Computed lattice parameter c, net spin moment per atom and volume per atom across crystals of the CdI2 type

The table below lists the lattice parameter c, net spin moment per atom and volume per atom of 9 crystals of the CdI2 type, all calculated with PBE+D3(BJ) in GPAW.

```
crystal  c (Å)  net moment per atom (μB)  volume per atom (Å³)
CuCl2    5.542                      0.33                19.622
VTe2     6.332                      0.24                23.298
CrBr2    6.037                      1.33                24.675
VI2      6.505                      1.00                30.835
VBr2     6.022                      1.00                24.904
FeSe2    5.306                      0.49                17.835
RuS2     4.891                      0.14                16.100
CoO2     4.340                      0.29                 9.929
VO2      4.546                      0.33                10.879
```

Of all crystals in the table, VI2 has the largest volume per atom (30.835 Å³) and CoO2 the smallest volume per atom (9.929 Å³). On the whole, the lattice parameter c and the volume per atom go up together: a larger lattice parameter c tends to come with a larger volume per atom. The trend breaks for VTe2 and VBr2. VTe2 has a lattice parameter c of 6.332 Å and VBr2 one of 6.022 Å, yet the volume per atom is 23.298 Å³ for VTe2 and 24.904 Å³ for VBr2, so smaller for VTe2.